Calculated values of volume per atom and extinction coefficient at 193 nm for crystals that contain magnesium

Calculations with r2SCAN in VASP 6.6.1 yield the volume per atom and extinction coefficient at 193 nm for 13 crystals that contain magnesium. These values make up the table.

```
crystal     structure  volume per atom (Å³)  extinction coefficient at 193 nm
MgBeGe2P4         I-4                  19.7                               2.7
MgP4           P2_1/c                  19.6                               2.7
Mg2AsP7            P1                  20.1                               2.7
Mg2ZnAs2         P3m1                  20.0                               2.6
MgAs3P             Pc                  22.5                               2.6
MgSiP2          I-42d                  20.8                               2.5
Mg7CdSi4        P-43m                  21.1                               2.2
Mg3Cd5Si4       P-43m                  21.4                               2.1
Mg2Zn3TeS4        R3m                  22.5                               2.0
Mg4Se3O         Pm-3m                  18.0                               2.0
CaMg2BiN       P4/mmm                  19.2                               1.9
Mg5HgSe2S4       P3m1                  24.3                               1.6
Mg4SeO3         Pm-3m                  12.5                               0.7
```

In these data, the extinction coefficient at 193 nm and the volume per atom appear unrelated. Of the crystals in the table, 3 contain selenium. Their extinction coefficient at 193 nm averages 1.4, against 2.4 for the others.